Computed volume per atom and refractive index at 589 nm: crystals that contain sulfur

This page collects calculated volume per atom and refractive index at 589 nm for 13 crystals that contain sulfur. The calculations were carried out in VASP at the r2SCAN level.

```
crystal                    volume per atom (Å³)  refractive index at 589 nm
AlCuS2 (P1)                                18.4                         2.8
ZnCuS2 (P3m1)                              18.4                         1.1
Na2AlBS4 (I-4)                             19.4                         2.2
ZnS (P6_3mc)                               19.6                         2.5
Cd3HgS4 (Pm-3m)                            20.6                         3.2
ScCuS2 (P-4m2)                             20.9                         3.8
CdHg3S4 (Pm-3m)                            21.0                         3.6
TiPbS3 (cubic perovskite)                  21.6                         3.4
GaInAg2S4 (I-42m)                          22.9                         2.7
Cu2HgGeTe2S2 (Fmm2)                        24.2                         3.2
AlGaTeS2 (Imm2)                            25.8                         2.7
AlGaTeS2 (Pmm2)                            25.8                         2.7
Ga2TeS2 (I4_1md)                           26.0                         2.8
```

The highest refractive index at 589 nm in the table is found for ScCuS2 (3.8), the lowest for ZnCuS2 (1.1). The volume per atom cannot be told from the refractive index at 589 nm here, since no clear relation between the two is found. Among the listed crystals, 3 contain mercury. Their mean refractive index at 589 nm is 3.3, against 2.7 for the others.